Values: Fermi velocity and density of states near the Fermi level of 10 crystals that contain niobium, obtained from LDA calculations run in ABINIT. Structures: relaxed with r2SCAN before these calculations. Unlike the other columns, the mean atomic mass is fixed by the formula.

| crystal | structure | mean atomic mass (u) | mean Fermi velocity (×10⁵ m/s) | DOS within 0.2 eV of the Fermi level (states/eV per atom) |
|---|---|---|---|---|
| NbVSiN | R3m | 46.48 | 3.0 | 0.952 |
| NbWSi2 | R-3m | 83.23 | 4.7 | 0.760 |
| NbP | rock salt | 61.94 | 6.6 | 0.760 |
| TaNbSi2 | R-3m | 82.51 | 4.9 | 0.653 |
| TiNbAlW | P4mm | 87.90 | 2.7 | 0.571 |
| NbAlRh2 | P4/mmm | 81.43 | 5.6 | 0.552 |
| NbMoN2 | P-6m2 | 54.22 | 4.8 | 0.453 |
| TiNbN2 | R-3m | 42.20 | 7.1 | 0.431 |
| NbC | rock salt | 52.46 | 8.0 | 0.370 |
| ZrNbN2 | R-3m | 53.04 | 8.2 | 0.368 |

- The highest Fermi velocity belongs to ZrNbN2 (8.2 ×10⁵ m/s), the lowest to TiNbAlW (2.7 ×10⁵ m/s).
- Broadly, Fermi velocity and density of states near the Fermi level run opposite, so a higher Fermi velocity usually means a lower density of states near the Fermi level.
- Compare NbP and NbMoN2: the Fermi velocity is 6.6 ×10⁵ m/s against 4.8 ×10⁵ m/s, so higher for NbP, but the density of states near the Fermi level of NbP, 0.760 states/eV per atom, is higher than the 0.453 states/eV per atom of NbMoN2.
- The same holds for NbWSi2 relative to TiNbAlW: with 4.7 ×10⁵ m/s against 2.7 ×10⁵ m/s, NbWSi2 has the higher Fermi velocity, and its density of states near the Fermi level is nevertheless higher, at 0.760 states/eV per atom against 0.571 states/eV per atom.
- Averaged over the 3 crystals that contain silicon, the Fermi velocity is 4.2 ×10⁵ m/s, against 6.1 ×10⁵ m/s for the remainder.